Below are 10 crystals that contain yttrium with their mean nearest-neighbour distance and band gap. I computed every value in VASP at the PBE level.

<table>
<tr><th>crystal</th><th>structure</th><th>mean nearest-neighbour distance (Å)</th><th>band gap (eV)</th></tr>
<tr><td>Y3AlO6</td><td>R3</td><td>2.0522</td><td>4.59</td></tr>
<tr><td>Y4MgZnSe8</td><td>F-43m</td><td>2.6544</td><td>0.69</td></tr>
<tr><td>Y2CdP2Br2</td><td>R3m</td><td>2.6862</td><td>0.43</td></tr>
<tr><td>Y3Sc2GaN6</td><td>P3m1</td><td>2.3212</td><td>0.37</td></tr>
<tr><td>Y3Sc2GaN6</td><td>P4mm</td><td>2.2208</td><td>0.25</td></tr>
<tr><td>YZrS2</td><td>R-3m</td><td>2.6666</td><td>0.00</td></tr>
<tr><td>Y2ZnPt</td><td>P4/mmm</td><td>3.0440</td><td>0.00</td></tr>
<tr><td>YGaPdO4</td><td>I4mm</td><td>2.0379</td><td>0.00</td></tr>
<tr><td>Y2GaInSe6</td><td>P-3m1</td><td>2.7942</td><td>0.00</td></tr>
<tr><td>LaYNi2O6</td><td>P4/mmm</td><td>2.0414</td><td>0.00</td></tr>
</table>

I could not find a clear link between the band gap and the mean nearest-neighbour distance in these data. I split the table into the 3 crystals that contain oxygen and the others. The mean band gap is 1.53 eV for the first group and 0.25 eV for the second.